C-axis lattice thermal conductivity at 300 K, mean nearest-neighbour distance and lattice parameter c of crystals with the wurtzite structure

This table covers 10 crystals with the wurtzite structure. For each crystal it gives the c-axis lattice thermal conductivity at 300 K, mean nearest-neighbour distance and lattice parameter c. The values come from calculations with PET-MAD-S 1.6+D3(BJ) in UPET.

\begin{tabular}{lrrr}
\hline
crystal & c-axis lattice thermal conductivity at 300 K (W/(m K)) & mean nearest-neighbour distance (Å) & c (Å) \\
\hline
SiC & 431.3 & 1.8783 & 5.03 \\
BP & 415.3 & 1.9549 & 5.28 \\
AlP & 118.7 & 2.3597 & 6.33 \\
GaP & 102.8 & 2.3462 & 6.31 \\
InP & 64.9 & 2.5432 & 6.82 \\
SiSn & 59.2 & 2.5978 & 6.98 \\
ZnTe & 29.0 & 2.6287 & 7.05 \\
MgTe & 14.4 & 2.7819 & 7.42 \\
CdS & 12.0 & 2.5282 & 6.70 \\
CdSe & 7.2 & 2.6389 & 7.04 \\
\hline
\end{tabular}

Compare the c-axis lattice thermal conductivity at 300 K with the mean nearest-neighbour distance. Where the c-axis lattice thermal conductivity at 300 K is higher, the mean nearest-neighbour distance tends to be smaller. Not every pair follows the trend. For SiSn, the c-axis lattice thermal conductivity at 300 K is 59.2 W/(m K) and the mean nearest-neighbour distance is 2.5978 Å. For CdS, they are 12.0 W/(m K) and 2.5282 Å. So SiSn has the higher c-axis lattice thermal conductivity at 300 K but the larger mean nearest-neighbour distance. The series BP 415.3 W/(m K), AlP 118.7 W/(m K), GaP 102.8 W/(m K), InP 64.9 W/(m K) replaces one element by the next one down the group. Each step lowers the c-axis lattice thermal conductivity at 300 K.